For 20 point defects in crystals that contain hafnium, the change in volume per atom and distance to the site's neighbours were computed with PET-OMat-S in UPET 0.3.1. The table shows them.

```
crystal     crystal structure                      defect  change in volume (%)  mean distance to neighbours (Å)
Hf4C3N                   R-3m   B-doped, cell of 32 atoms                 0.714                             2.34
HfTiN2                 P4/nmm                       25% C                 1.773                             2.24
HfSiC2                     Cm   N-doped, cell of 32 atoms                −0.657                             2.05
HfTiGe2                  Amm2                      25% Zr                 0.354                             3.01
Zr2HfTi3N6               P3m1                     4.17% O                 0.104                             2.30
ZrHf3O8                  Pmm2                     3.12% N                 0.694                             2.05
Hf2NbVC4                 Pmmm                     12.5% N                −0.341                             2.28
ThHf2O6                 P-31m                     16.7% N                 1.880                             2.26
ZrHfN2                     Pm                     16.7% C                 1.312                             2.28
Hf3N2                    R-3m  Nb-doped, cell of 35 atoms                −0.524                             2.31
HfWO5                      Pm                       20% N                −1.897                             2.07
ZrHfC2                   R-3m  Ge-doped, cell of 64 atoms                 1.712                             2.51
BaHfGe2Cl                  Cc                      25% Sn                 4.272                             2.89
HfFe2             cubic Laves                      25% Mn                 0.225                             2.46
HfAl2             cubic Laves                    6.25% Au                 0.149                             2.61
ZrHf4N5                  Immm                       10% O                 0.237                             2.35
HfTiO4               P2_12_12   V-doped, cell of 24 atoms                 0.139                             2.00
HfO2                 P4_2/nmc                       25% F                 2.730                             2.21
Hf2SiAs3                P-4m2                      25% Zr                 0.475                             2.83
HfZn2SnO6                  R3                      25% Au                 3.107                             2.17
```

The distance to the site's neighbours ranges from 2.00 Å for V-doped HfTiO4 to 3.01 Å for HfTiGe2 with 25% Zr. In this table the distance to the site's neighbours and the change in volume per atom show no clear relation. The distance to the site's neighbours of ZrHf3O8 with 3.12% N is 2.05 Å, that of HfWO5 with 20% N 2.07 Å, almost equal. Their changes in volume per atom differ clearly, 0.694 % against −1.897 %. Split the table by whether the crystals contain oxygen: the 6 that do average 2.13 Å in distance to the site's neighbours, the others 2.46 Å.